### Calculated formation energy and mean nearest-neighbour distance for crystals that contain hafnium

Below are the formation energy and mean nearest-neighbour distance of 6 crystals that contain hafnium. They were calculated with CP2K 2026.2, using optB88-vdW. The column for mean atomic mass was derived from the chemical formula, not calculated.

```
crystal     structure  mean atomic mass (u)  formation energy (eV/atom)  mean nearest-neighbour distance (Å)
Zr2HfN3         P-3m1                    67                      -2.017                                2.270
Hf3Ti2WN6        C2/m                    75                      -1.770                                2.182
HfSn3Se4S4         Pm                    82                      -0.667                                2.649
HfWC2           P-6m2                    97                      -0.451                                2.147
Hf5Se8S2        P-3m1                   106                      -1.533                                2.652
HfAu2          I4/mmm                   191                      -0.639                                2.913
```

As a tendency, the formation energy was higher for crystals with a higher mean atomic mass. One exception was Hf5Se8S2: its mean atomic mass was higher than that of HfSn3Se4S4 (106 u against 82 u), yet its formation energy was lower (-1.533 eV/atom against -0.667 eV/atom). At -0.451 eV/atom, HfWC2 showed the highest formation energy of the table. Zr2HfN3 showed the lowest formation energy, at -2.017 eV/atom.